Calculated values of Fermi velocity and maximum zone-centre phonon frequency without LO shift are reported here for 10 crystals of two elements. They were obtained with the unnamed plane-wave code at the rVV10 level.

| crystal | mean Fermi velocity (×10⁵ m/s) | max. phonon at Γ, no LO shift (cm⁻¹) |
|---|---|---|
| ZnS (rock salt) | 3.436 | 32.79 |
| ZnAu (CsCl type) | 14.810 | 125.54 |
| MgAu (CsCl type) | 12.965 | 184.71 |
| YI (P-3m1) | 2.013 | 195.96 |
| YBr (P-3m1) | 2.030 | 220.46 |
| NbTe2 (R3m) | 2.351 | 223.87 |
| SiTe2 (CdI2 type) | 5.035 | 266.28 |
| Ni3Ge (Cu3Au type) | 1.378 | 277.96 |
| Al2Co (CdI2 type) | 4.661 | 347.08 |
| B3As (Cm) | 5.292 | 1162.81 |

The maximum zone-centre phonon frequency without LO shift and the Fermi velocity do not appear to be correlated in any obvious way for these crystals. The values of Fermi velocity span the interval between 1.378 ×10⁵ m/s, for Ni3Ge, and 14.810 ×10⁵ m/s, for ZnAu.